The table below lists the volume per atom and maximum zone-centre phonon frequency without LO shift of 16 crystals that contain antimony, calculated at the LDA level with CP2K 2026.2. The mean atomic mass is not a calculated result: it follows directly from the chemical formula.

\begin{tabular}{lrrr}
\hline
crystal & volume per atom (Å³) & max. phonon at Γ, no LO shift (cm⁻¹) & mean atomic mass (u) \\
\hline
InSbAsN (P3m1) & 22.080 & 462.5 & 81.38 \\
Al2SbP (R3m) & 23.968 & 420.2 & 51.67 \\
Sb2Se2O (P4/nmm) & 21.516 & 416.3 & 83.49 \\
SiPbSb2 (R3m) & 33.389 & 379.5 & 119.70 \\
Al3SbAs2 (P3m1) & 24.273 & 375.2 & 58.76 \\
Al3SbAs2 (I-4m2) & 24.245 & 375.1 & 58.76 \\
In3Sb2P (Imm2) & 30.519 & 310.6 & 103.16 \\
GaIn2SbAs2 (Imm2) & 27.622 & 252.8 & 95.16 \\
GaIn2SbAs2 (P3m1) & 27.792 & 246.3 & 95.16 \\
GaSb (zinc blende) & 27.760 & 229.5 & 95.74 \\
In2SbAs (R3m) & 30.662 & 211.2 & 106.58 \\
Ga2SbP (R-3m) & 19.399 & 189.2 & 73.05 \\
GaSbTe2Se (R3m) & 26.735 & 188.3 & 105.13 \\
Ca2CdSb (Amm2) & 27.840 & 183.1 & 78.58 \\
Bi2SbTe2S (P-3m1) & 28.518 & 176.8 & 137.83 \\
KCdSb (P6\_3mc) & 36.601 & 166.2 & 91.09 \\
\hline
\end{tabular}

The data suggest that the mean atomic mass is generally higher for crystals with a larger volume per atom. Compare KCdSb with GaSbTe2Se: volume per atom 36.601 Å³ against 26.735 Å³, mean atomic mass 91.09 u against 105.13 u. Here the larger volume per atom comes with a lower mean atomic mass, contrary to the tendency. The volume per atom ranges from 19.399 Å³ for Ga2SbP to 36.601 Å³ for KCdSb.

Densities from LDA are usually a little high, as the volumes it gives are slightly smaller than measured.